**Mean nearest-neighbour distance and density, crystals of four elements**

Listed below are 16 crystals of four elements. Their mean nearest-neighbour distance and density were calculated in VASP 6.6.1 with r2SCAN. The mean atomic mass is not a calculated result. It follows from the formula.

<table>
<tr><th>crystal</th><th>structure</th><th>mean nearest-neighbour distance (Å)</th><th>density (g/cm³)</th><th>mean atomic mass (u)</th></tr>
<tr><td>PdPtPI</td><td>P3m1</td><td>2.595</td><td>9.48</td><td>115</td></tr>
<tr><td>TiTaSi2Ge2</td><td>C2</td><td>2.577</td><td>7.90</td><td>72</td></tr>
<tr><td>Hg3TeSeS</td><td>Imm2</td><td>2.669</td><td>7.67</td><td>140</td></tr>
<tr><td>Cd2Hg3Te4Se</td><td>Cm</td><td>2.777</td><td>6.89</td><td>142</td></tr>
<tr><td>La4ZrSi2O12</td><td>R-3</td><td>1.962</td><td>6.61</td><td>47</td></tr>
<tr><td>Ag2SnPbS4</td><td>C2/m</td><td>2.701</td><td>6.60</td><td>84</td></tr>
<tr><td>BaYCu2O5</td><td>P4/mmm</td><td>2.096</td><td>6.48</td><td>48</td></tr>
<tr><td>LiTiAlPd</td><td>F-43m</td><td>2.652</td><td>5.44</td><td>47</td></tr>
<tr><td>GaIn3Sb3P</td><td>Amm2</td><td>2.617</td><td>5.41</td><td>101</td></tr>
<tr><td>AlInSbN</td><td>P3m1</td><td>2.158</td><td>5.33</td><td>69</td></tr>
<tr><td>Li4AlGaRh2</td><td>P-4m2</td><td>2.557</td><td>5.21</td><td>41</td></tr>
<tr><td>AlGaIn2Se4</td><td>I222</td><td>2.661</td><td>5.09</td><td>80</td></tr>
<tr><td>ZnCdSeS</td><td>R3m</td><td>2.414</td><td>4.99</td><td>72</td></tr>
<tr><td>Al3In2Sb2As3</td><td>R3m</td><td>2.561</td><td>4.69</td><td>78</td></tr>
<tr><td>Cu2H3BrO3</td><td>R-3m</td><td>1.345</td><td>4.32</td><td>29</td></tr>
<tr><td>K2ScTlCl6</td><td>P4/mmm</td><td>2.773</td><td>2.71</td><td>54</td></tr>
</table>

Mean nearest-neighbour distance ranges from 1.345 Å for Cu2H3BrO3 to 2.777 Å for Cd2Hg3Te4Se. Where mean atomic mass is higher, mean nearest-neighbour distance is mostly larger as well. Against the trend, PdPtPI has a higher mean atomic mass than K2ScTlCl6, 115 u against 54 u, while its mean nearest-neighbour distance of 2.595 Å is smaller than the 2.773 Å of K2ScTlCl6.

Whether each of these crystals can be made is not shown by such calculations, and some are known only on paper.